# Computed distance to the site's neighbours, change in volume per atom and maximum gap near the Fermi level of zinc-doped crystals that contain phosphorus

Calculations with PBEsol in GPAW gave the distance to the site's neighbours, change in volume per atom and maximum gap near the Fermi level of 11 zinc-doped crystals that contain phosphorus, which are listed in the table.

```
crystal     crystal structure                                                                defect  mean distance to neighbours (Å)  change in volume (%)  max. gap near the Fermi level (eV)
CaLiP                   P-62m                                            Zn-doped, cell of 27 atoms                             2.95                 -0.65                                1.29
Al3As2P                 I-4m2                                            Zn-doped, cell of 30 atoms                             2.41                 -0.26                                1.28
Al2InP3                  P3m1                                            Zn-doped, cell of 24 atoms                             2.36                 -0.60                                1.23
AlP                     I-4m2     Zn-doped, −2% biaxial strain in the (001) plane, cell of 32 atoms                             2.34                 -0.08                                1.22
Al2In3AsP4                 Cm                                            Zn-doped, cell of 30 atoms                             2.38                 -1.71                                1.17
Al6As5P                    Pm                                            Zn-doped, cell of 24 atoms                             2.41                 -0.36                                1.15
Al2AsP                    R3m    Zn-doped, −1% biaxial strain in the (0001) plane, cell of 28 atoms                             2.40                  0.44                                1.06
AlIn3P4                   R3m                                            Zn-doped, cell of 32 atoms                             2.41                 -0.41                                0.99
AlInAsP                   R3m  Zn-doped, −1.5% biaxial strain in the (0001) plane, cell of 28 atoms                             2.39                 -0.48                                0.77
Ga3As2P                  P3m1                                            Zn-doped, cell of 24 atoms                             2.40                 -0.57                                0.65
Al2SbP                  P-4m2                                            Zn-doped, cell of 32 atoms                             2.50                 -0.51                                0.28
```

In this set, the maximum gap near the Fermi level did not follow the change in volume per atom in any clear way. At the two ends of the range of maximum gap near the Fermi level stood Zn-doped CaLiP with 1.29 eV and Zn-doped Al2SbP with 0.28 eV.